Below are outward shift of the neighbours and maximum gap near the Fermi level for 14 point defects in crystals that contain cadmium. The values come from LDA calculations run in CP2K.

```
crystal      crystal structure                                             defect  mean outward shift of neighbours (Å)  max. gap near the Fermi level (eV)
ZnCd2SeS2                I-4m2                       Se vacancy, cell of 29 atoms                                  −0.5                                 1.1
Zn3Cd3SeS5                P3m1  Zn-on-Cd antisite (site 3 of 3), cell of 36 atoms                                  −0.2                                 0.5
TiCdSb2S6                   R3         Sb vacancy (site 2 of 2), cell of 29 atoms                                   0.0                                 0.7
CdTe               zinc blende                       Cd vacancy, cell of 31 atoms                                  −0.3                                 0.8
Mg4ZnCdO6                 P2/m          O vacancy (site 3 of 4), cell of 23 atoms                                   0.0                                 0.6
Mg5ZnCdSe7                Imm2         Mg vacancy (site 3 of 5), cell of 27 atoms                                   0.0                                 0.7
Cd4SeS3                   P3m1   Se-on-S antisite (site 2 of 3), cell of 32 atoms                                   0.1                                 0.6
Cd2SeS                   I-42d                 Se-on-S antisite, cell of 40 atoms                                   0.1                                 0.6
CdSbSe3                      –                Se vacancy, sheet, cell of 29 atoms                                  −0.3                                 0.7
Cd4Hg2Se3S3                 Cm         Cd vacancy (site 4 of 4), cell of 23 atoms                                  −0.2                                 0.3
CdSbS2Br                  C2/m                       Br vacancy, cell of 29 atoms                                   0.3                                 1.4
ZnCdSeS                    R3m                Zn-on-Cd antisite, cell of 28 atoms                                  −0.2                                 1.0
CdPbSeS                    R3m                       Se vacancy, cell of 27 atoms                                   0.0                                 0.4
CdPb3Te2Se2               R-3m                Te-on-Se antisite, cell of 32 atoms                                   0.1                                 0.3
```

Averaged over the 3 crystals that contain antimony, the maximum gap near the Fermi level comes to 0.9 eV. Over the others it comes to 0.6 eV. Here the outward shift of the neighbours varies without a clear connection to the maximum gap near the Fermi level.